## Effective hole mass and effective electron mass across crystals that contain cadmium

The table below has 8 crystals that contain cadmium in it. The columns are effective hole mass and effective electron mass. None of it is measured. It all comes from PBEsol runs in VASP 6.6.1.

```
crystal      structure  hole mass (mₑ)  electron mass (mₑ)
MgCdSn2O4           Pm            1.67                0.53
Be3CdTe2Se2         Pm            0.29                0.18
Be2Cd5S7           R3m            0.43                0.18
ScInCd3O6          R3m            1.13                0.15
Zn3CdSe2S2        Cmm2            0.27                0.12
Cd8SeS7           P3m1            0.36                0.10
Zn3Cd2Se4S         R3m            0.27                0.08
ZnCd3Te4          P3m1            0.17                0.07
```

The effective hole mass runs from 0.17 mₑ for ZnCd3Te4 up to 1.67 mₑ for MgCdSn2O4. Put the effective hole mass next to the effective electron mass. Mostly, when one goes up, so does the other. The trend isn't perfect. Compare ScInCd3O6 with Be3CdTe2Se2. Effective hole mass: 1.13 mₑ and 0.29 mₑ. Effective electron mass: 0.15 mₑ and 0.18 mₑ. So ScInCd3O6 has the larger effective hole mass, but its effective electron mass is smaller. There are 4 crystals here that contain selenium. On average their effective hole mass is 0.30 mₑ, against 0.85 mₑ for the remaining ones.